Let me start with what is in the table: 9 crystals of space group Ama2 and their density, bulk modulus and formation energy, each value from a UPET 0.3.1 calculation with PET-OMAD-S.

```
crystal        density (g/cm³)  bulk modulus (GPa)  formation energy (eV/atom)
NbV2As                    7.92               178.1                     -0.3980
Zn2SnPbSb2As2             6.20                47.7                      0.0124
ZnSnAs2                   5.54                57.2                     -0.1336
Ta2PtW                   18.74               246.8                     -0.2968
TaNbC2                   10.92               264.0                     -0.2559
ZnCuAgSnTe4               6.06                46.3                     -0.1306
Al2CdTe2Se2               4.81                32.6                     -0.5330
CdCu2SnSe4                5.82                55.5                     -0.2790
Cd2SiSnAs4                5.37                56.7                     -0.0612
```

On the whole, density and bulk modulus go up together, in the sense that crystals whose density is higher mostly have a higher bulk modulus. Take Zn2SnPbSb2As2 and ZnSnAs2, though. The density of Zn2SnPbSb2As2 is higher, 6.20 g/cm³ to 5.54 g/cm³, but its bulk modulus, at 47.7 GPa, is lower than the 57.2 GPa of ZnSnAs2.